### Formation energy, mean nearest-neighbour distance and density of states near the Fermi level of crystals that contain zirconium

The following 8 crystals that contain zirconium are listed with their formation energy, mean nearest-neighbour distance and density of states near the Fermi level, as calculated in the unnamed plane-wave code with r2SCAN+SOC. Unlike the other values, the mean atomic mass is not computed. It is derived from the formula.

| crystal | structure | formation energy (eV/atom) | mean atomic mass (u) | mean nearest-neighbour distance (Å) | DOS within 0.2 eV of the Fermi level (states/eV per atom) |
|---|---|---|---|---|---|
| ZrV2C | Cmcm | -0.3909 | 51.28 | 2.28 | 0.69 |
| ZrTa2MoSi2 | Fmm2 | -0.5603 | 100.87 | 2.61 | 0.57 |
| ZrMo3N4 | Cmmm | -0.5933 | 54.39 | 2.15 | 0.55 |
| Zr3N | P6_322 | -1.0499 | 71.92 | 2.27 | 0.53 |
| ZrTi3N4 | Cmmm | -1.8998 | 36.36 | 2.14 | 0.43 |
| ZrHf2TaN4 | P3m1 | -1.6941 | 85.65 | 2.23 | 0.34 |
| Zr3C2N | P-3m1 | -1.4113 | 51.95 | 2.32 | 0.17 |
| ZrTi2C3 | Immm | -0.9786 | 37.17 | 2.19 | 0.13 |

- Formation energy ranges from -1.8998 eV/atom for ZrTi3N4 to -0.3909 eV/atom for ZrV2C.
- As a tendency, density of states near the Fermi level is higher in crystals whose formation energy is higher.
- The tendency does not hold for ZrTi2C3 and ZrTi3N4. Although the formation energy of ZrTi2C3 (-0.9786 eV/atom) is higher than that of ZrTi3N4 (-1.8998 eV/atom), its density of states near the Fermi level (0.13 states/eV per atom) is lower than that of ZrTi3N4 (0.43 states/eV per atom).
- Of the crystals listed, 5 contain nitrogen. Their mean formation energy is -1.3297 eV/atom, against -0.6433 eV/atom for the others.